## Crystals that contain bismuth compared by mean nearest-neighbour distance, density and formation energy

Values of mean nearest-neighbour distance, density and formation energy were computed with PBEsol in VASP for 14 crystals that contain bismuth. They are listed below. The column of mean atomic mass is derived from the formula of each crystal rather than calculated.

```
crystal	mean nearest-neighbour distance (Å)	density (g/cm³)	formation energy (eV/atom)	mean atomic mass (u)
K4VBiCl12 (R-3m)	2.66	2.851	-1.460	47
Li2NbBiO6 (C2/m)	2.02	5.357	-1.931	41
TlBiI4 (Cmmm)	3.11	5.537	-0.643	153
In3BiP2 (I-4m2)	2.63	5.854	-0.050	103
AlGa2Bi3 (I-4m2)	2.74	6.898	0.074	132
Ge2Bi2Te5 (Cm)	2.87	7.074	-0.097	133
La2AlBiO6 (Fm-3m)	2.10	7.462	-2.547	61
LiBi (P4/mmm)	3.14	7.800	-0.402	108
AgBiO3 (R-3)	2.17	8.409	-0.640	73
HfPbBi2O6 (Pmm2)	2.13	8.825	-1.750	90
Bi2O3 (P-42_1c)	2.14	9.237	-1.268	93
AlRuBi2O6 (Fm-3m)	2.05	9.389	-1.467	64
InBi2 (P6/mmm)	3.26	9.828	0.025	178
Pt2BiN3 (P2_1)	1.80	11.748	0.554	107
```

Crystals with a higher mean atomic mass mostly also have a larger mean nearest-neighbour distance. This does not hold for Pt2BiN3 and K4VBiCl12: Pt2BiN3 has the higher mean atomic mass of the two, 107 u compared with 47 u, while its mean nearest-neighbour distance of 1.80 Å is smaller than the 2.66 Å of K4VBiCl12. For LiBi and Pt2BiN3, the mean atomic mass is nearly the same (108 u, 107 u), whereas the mean nearest-neighbour distance is 3.14 Å for LiBi and 1.80 Å for Pt2BiN3.